The electron mean free path at 300 K, electron–phonon coupling constant, mean nearest-neighbour distance and phonon-limited resistivity at 300 K of crystals that contain molybdenum

We calculated the electron mean free path at 300 K, electron–phonon coupling constant, mean nearest-neighbour distance and phonon-limited resistivity at 300 K of 10 crystals that contain molybdenum with r2SCAN in the unnamed code, and the results are listed below.

```
crystal          electron mean free path at 300 K (nm)  electron–phonon coupling λ  mean nearest-neighbour distance (Å)  resistivity from phonons at 300 K (μΩ cm)
NbWMo2 (P4/mmm)                                     21                         0.2                                2.760                                       4.17
HfTaMo4 (Cmmm)                                      16                         0.2                                2.743                                       6.14
RuMoGe (P-6m2)                                      11                         0.3                                2.563                                      14.41
Ta2Mo (I4/mmm)                                       7                         0.8                                2.768                                      13.17
Ta3Mo (P4/mmm)                                       5                         0.8                                2.824                                      13.07
Cu4Mo (I4/m)                                         3                         0.3                                2.488                                      42.75
IrMo7 (Pm-3)                                         3                         0.8                                2.567                                      31.85
HfMoSi (Fmmm)                                        3                         0.6                                2.612                                      51.48
TiMoN2 (P312)                                        3                         0.7                                2.141                                      81.39
Al2Ru3Mo3 (R32)                                      3                         0.8                                2.496                                      47.79
```

Of all the crystals in the table, Ta3Mo has the largest mean nearest-neighbour distance at 2.824 Å, while TiMoN2 has the smallest mean nearest-neighbour distance at 2.141 Å. On the whole, crystals with a larger mean nearest-neighbour distance have a lower phonon-limited resistivity at 300 K, though not every pair follows this. Not every crystal fits, though. Ta2Mo has a larger mean nearest-neighbour distance than HfTaMo4 (2.768 Å against 2.743 Å), yet a higher phonon-limited resistivity at 300 K (13.17 μΩ cm against 6.14 μΩ cm).